**Mean nearest-neighbour distance, formation energy and density of crystals of space group P3m1**

The table summarizes the mean nearest-neighbour distance, formation energy and density computed for 13 crystals of space group P3m1, using the r2SCAN+D3(BJ) method as implemented in VASP.

```
crystal      mean nearest-neighbour distance (Å)  formation energy (eV/atom)  density (g/cm³)
Sc3B5N8                                   1.7601                       -0.54              3.1
BaHg2SnO5                                 2.3546                       -1.05              9.4
ZnAg2SiH8                                 1.5984                        0.40              3.2
TaW2SnS8                                  2.4627                       -0.80              6.6
Hg2SnPbO5                                 2.2558                       -0.82              9.5
HfWSe3S                                   2.5581                       -1.01              8.0
Ga3In5Te8                                 2.7164                       -0.42              5.5
Ga5SbTe7Se2                               2.7545                       -0.24              6.3
Bi3Sb3Se4S2                               2.8380                       -0.25              6.8
TiReTe2S2                                 2.5190                       -0.59              6.9
TiMoTe2Se2                                2.6113                       -0.71              6.5
PTeI                                      2.7842                       -0.05              5.3
NbW3Se3S5                                 2.4526                       -0.90              7.5
```

The highest density is found for Hg2SnPbO5 (9.5 g/cm³), the lowest for Sc3B5N8 (3.1 g/cm³). A broad inverse correlation between density and formation energy is observed, with a higher density mostly going together with a lower formation energy. One counterexample is found in Ga5SbTe7Se2, whose density is higher than that of Sc3B5N8 (6.3 g/cm³ against 3.1 g/cm³) while its formation energy is higher (-0.24 eV/atom against -0.54 eV/atom). A mean density of 8.5 g/cm³ is found for the 3 crystals that contain tin, and of 5.9 g/cm³ for the others.